For 11 oxygen vacancies, I ran PET-OMat-S calculations in UPET and collected the maximum shift of a host atom and outward shift of the neighbours in the table below.

| crystal | crystal structure | defect | max. shift of a host atom (Å) | mean outward shift of neighbours (Å) |
|---|---|---|---|---|
| HfWO5 | Pmma | O vacancy (site 4 of 4), cell of 27 atoms | 0.1 | -0.03 |
| WO3 | ReO3 type | O vacancy, cell of 31 atoms | 0.1 | 0.06 |
| Cd2P2O7 | C2/m | O vacancy (site 1 of 3), cell of 32 atoms | 0.2 | -0.18 |
| Al2O3 | R-3 | O vacancy, cell of 39 atoms | 0.2 | -0.04 |
| GeO2 | I4_1/amd | O vacancy, cell of 29 atoms | 0.2 | 0.04 |
| HfTiPb2O6 | Pmm2 | O vacancy (next to 2 Ti), cell of 29 atoms | 0.3 | 0.20 |
| Zn5CoO6 | Cm | O vacancy (site 2 of 6), cell of 35 atoms | 0.3 | -0.19 |
| MnAl2O4 | spinel | O vacancy, cell of 55 atoms | 0.4 | -0.08 |
| NaLaW2O8 | I-4 | O vacancy (site 1 of 2), cell of 23 atoms | 0.7 | 0.06 |
| Si2GeSnO8 | Pmmm | O vacancy (next to 1 O, 2 Si and 1 Sn), cell of 35 atoms | 0.8 | -0.22 |
| TaNbAs2O10 | Pm | O vacancy (site 1 of 10), cell of 27 atoms | 1.7 | 0.23 |

For this set, knowing the outward shift of the neighbours tells you little about the maximum shift of a host atom. Of all entries, the O vacancy in TaNbAs2O10 has the largest outward shift of the neighbours (0.23 Å), while the outward shift of the neighbours of the O vacancy in Si2GeSnO8 is smallest (-0.22 Å).